Using VASP at the revTPSS level, we obtain the effective hole mass, effective electron mass and band gap of 11 crystals of three elements, listed in the table. A relaxation with r2SCAN precedes these calculations and fixes the structures. The formula fixes the mean atomic mass, so this column is not a calculated result.

| crystal | hole mass (mₑ) | electron mass (mₑ) | mean atomic mass (u) | band gap (eV) |
|---|---|---|---|---|
| Zr3Si3N8 (R3) | 1.8 | 0.967 | 33.6 | 2.490 |
| BaTiO3 (cubic perovskite) | 1.1 | 0.584 | 46.6 | 1.874 |
| ScTaO4 (I4_1/a) | 1.7 | 1.627 | 48.3 | 3.932 |
| Sc2Hg3Sb4 (P-43m) | 0.1 | 0.401 | 131.0 | 0.403 |
| Mg4As2Se (P-6m2) | 0.5 | 0.138 | 46.6 | 0.775 |
| In3AsP2 (Imm2) | 0.1 | 0.030 | 80.2 | 0.364 |
| In4BrCl3 (Cm) | 0.4 | 0.273 | 80.7 | 1.134 |
| In4Br3Cl (Cm) | 0.4 | 0.241 | 91.8 | 1.071 |
| SnSiO4 (P321) | 1.5 | 0.505 | 35.1 | 2.575 |
| RbAuCl3 (C2/m) | 0.6 | 0.333 | 77.8 | 0.831 |
| AgNbO3 (R-3) | 2.2 | 1.741 | 49.8 | 2.250 |

Among the crystals, AgNbO3 reaches the largest effective electron mass with 1.741 mₑ, while In3AsP2 shows the smallest effective electron mass with 0.030 mₑ. Crystals with a larger effective electron mass mostly have a larger effective hole mass as well. Sc2Hg3Sb4 departs from this tendency. Its effective electron mass is larger than that of Mg4As2Se (0.401 mₑ against 0.138 mₑ), but its effective hole mass is smaller (0.1 mₑ against 0.5 mₑ). The 4 crystals that contain oxygen have a mean effective electron mass of 1.114 mₑ, and the others have one of 0.340 mₑ.